Each of the 9 crystals that contain mercury in this table comes with its minimum direct gap, mean nearest-neighbour distance, density and formation energy, as calculated with PBE+D3(BJ) in SIESTA.

| crystal | structure | minimum direct gap (eV) | mean nearest-neighbour distance (Å) | density (g/cm³) | formation energy (eV/atom) |
|---|---|---|---|---|---|
| MgHgS10 | C2/m | 0.3 | 2.192 | 3.45 | -0.18 |
| Hg5PbS6 | Pm | 0.8 | 2.577 | 7.31 | -0.37 |
| ZnHgSeS | P3m1 | 0.4 | 2.441 | 6.29 | -0.45 |
| CdHgS2 | P3m1 | 0.4 | 2.559 | 6.03 | -0.50 |
| Cd2HgSeS2 | P3m1 | 0.2 | 2.573 | 5.88 | -0.54 |
| Hg6Si2O7 | C2/m | 1.1 | 1.880 | 9.21 | -1.28 |
| La4MgHgSe8 | I-4 | 0.8 | 2.856 | 6.53 | -1.69 |
| SrLa4HgSe8 | I-4 | 0.7 | 2.968 | 6.58 | -1.87 |
| Mg3HgO4 | Cmmm | 1.2 | 2.151 | 6.44 | -2.20 |

Crystals with a higher density tend to have a larger minimum direct gap as well, though not in every case. Hg5PbS6 and Mg3HgO4 go against this trend. Hg5PbS6 has the higher density (7.31 g/cm³ against 6.44 g/cm³), yet its minimum direct gap is smaller, at 0.8 eV against 1.2 eV. On average, the density is 5.47 g/cm³ for the 3 crystals that contain magnesium and 6.88 g/cm³ for the others. Of all the crystals here, Hg6Si2O7 has the highest density (9.21 g/cm³) and MgHgS10 the lowest (3.45 g/cm³).